For 13 crystals that contain iron we computed the volume per atom, formation energy and net spin moment per atom outside the frozen 4f shells at the PBE level in VASP 6.6.1. The results are given in the following table.

```
crystal       structure  volume per atom (Å³)  formation energy (eV/atom)  net moment per atom, without frozen 4f (μB)
Tb3GaFeS7          P6_3                  20.6                       −1.76                                         0.00
NdFe4P4            I4/m                  14.0                       −0.65                                         0.00
Tb2Fe3Si3Ge2       Ibam                  15.5                       −0.58                                         0.00
Tb3Fe4Si4          Immm                  16.5                       −0.54                                         0.00
Dy2Fe3B6           Cmmm                  10.7                       −0.49                                         0.00
ErFe2RhGe2         Cmmm                  15.6                       −0.47                                         0.39
HoAl8Fe4         I4/mmm                  14.6                       −0.43                                         0.41
Er6Fe16Si7        Fm-3m                  13.8                       −0.42                                         0.31
Sm5Ho3Fe2Au2      F-43m                  24.8                       −0.25                                         0.00
DyGa9Fe3           C2/m                  15.4                       −0.23                                         0.28
Er2Fe17C           C2/m                  12.9                       −0.05                                         1.85
PrIn2Fe3         P6/mmm                  18.8                        0.05                                         0.99
Tb2Cr6Fe6Ni5       R-3m                  13.2                        0.07                                         0.58
```

On average, the net spin moment per atom outside the frozen 4f shells is 0.85 μB for the 3 crystals that contain erbium and 0.23 μB for all others. On the whole, the net spin moment per atom outside the frozen 4f shells goes up with the formation energy: where the formation energy is higher, the net spin moment per atom outside the frozen 4f shells is mostly larger too.

The trend does not hold for Sm5Ho3Fe2Au2 and ErFe2RhGe2. The formation energy is −0.25 eV/atom for Sm5Ho3Fe2Au2 and −0.47 eV/atom for ErFe2RhGe2, while the net spin moment per atom outside the frozen 4f shells is 0.00 μB for Sm5Ho3Fe2Au2, which is smaller than the 0.39 μB of ErFe2RhGe2. The same happens with DyGa9Fe3 and HoAl8Fe4. The formation energy of DyGa9Fe3, at −0.23 eV/atom, is higher than the −0.43 eV/atom of HoAl8Fe4, but the net spin moment per atom outside the frozen 4f shells of DyGa9Fe3 is smaller, at 0.28 μB against 0.41 μB.